Data set on crystals that contain oxygen, with formation energy and band gap

Listed are 10 crystals that contain oxygen with their formation energy and band gap, as calculated in GPAW with PBEsol. The mean atomic mass was not calculated but followed from the formula.

\begin{tabular}{lrrr}
\hline
crystal & mean atomic mass (u) & formation energy (eV/atom) & band gap (eV) \\
\hline
Ta2O5 (Pmm2) & 63.1 & -2.816 & 2.0 \\
Ba2TaBiO6 (R-3) & 76.1 & -2.589 & 2.4 \\
Sr3ZrHfSnO9 (Amm2) & 53.0 & -3.013 & 3.9 \\
ZrGe2SnO6 (Amm2) & 45.1 & -1.798 & 1.5 \\
Zr2HfTiO8 (P-4m2) & 44.7 & -3.359 & 2.3 \\
Ni2TeO (P3m1) & 65.2 & -0.240 & 0.0 \\
Ca2ZnCl2O2 (I4/mmm) & 35.5 & -2.291 & 1.9 \\
ScAlGaInO6 (R3) & 35.2 & -2.527 & 3.1 \\
LaLuTa2O8 (P2) & 67.0 & -3.255 & 3.9 \\
Na2CoNiO4 (P-3m1) & 28.5 & -1.236 & 0.0 \\
\hline
\end{tabular}

On the whole, a larger band gap went with a lower formation energy in this table. Sr3ZrHfSnO9 and Zr2HfTiO8 did not fit the tendency. Sr3ZrHfSnO9 had the larger band gap, 3.9 eV against 2.3 eV, and still the higher formation energy, −3.013 eV/atom against −3.359 eV/atom. Another exception was found for ScAlGaInO6 and Ta2O5. The band gap of ScAlGaInO6 was larger (3.1 eV against 2.0 eV for Ta2O5), but its formation energy of −2.527 eV/atom was higher than the −2.816 eV/atom of Ta2O5.